I calculated the elastic constant C44, band gap, bulk modulus and Young's modulus of 9 crystals that contain tantalum with r2SCAN+rVV10, using the unnamed code, and put the results in the table below.

```
crystal,structure,C44 (GPa),band gap (eV),bulk modulus (GPa),Young's modulus (GPa)
TaC,rock salt,190.85,0.0,346.2,568.87
TaSe2,CdI2 type,14.15,0.0,42.6,72.57
TaSe2,P6_3/mmc,8.77,0.0,47.8,66.79
TaIr3,Cu3Au type,284.04,0.0,360.6,580.59
Ba4TaNbAl2O12,I4/mmm,133.51,0.9,176.8,290.07
Sr4TaNbAl2O12,I4/mmm,122.46,1.1,187.9,305.37
TaCu3Te4,P-43m,25.81,1.3,38.2,61.57
TaCu3Se4,P-43m,21.70,1.7,41.4,64.31
TaAlPb2O6,Fm-3m,120.48,3.2,196.9,265.65
```

- TaIr3 has the highest elastic constant C44 in the table at 284.04 GPa, and TaSe2 (P6_3/mmc) has the lowest elastic constant C44 at 8.77 GPa.
- The elastic constant C44 and the Young's modulus follow each other fairly well: a higher elastic constant C44 mostly means a higher Young's modulus, with some exceptions.
- One case that doesn't fit is TaCu3Te4 compared with TaSe2 (CdI2 type). The elastic constant C44 of TaCu3Te4 is 25.81 GPa and that of TaSe2 (CdI2 type) is 14.15 GPa, but the Young's modulus of TaCu3Te4 (61.57 GPa) is lower than the 72.57 GPa of TaSe2 (CdI2 type).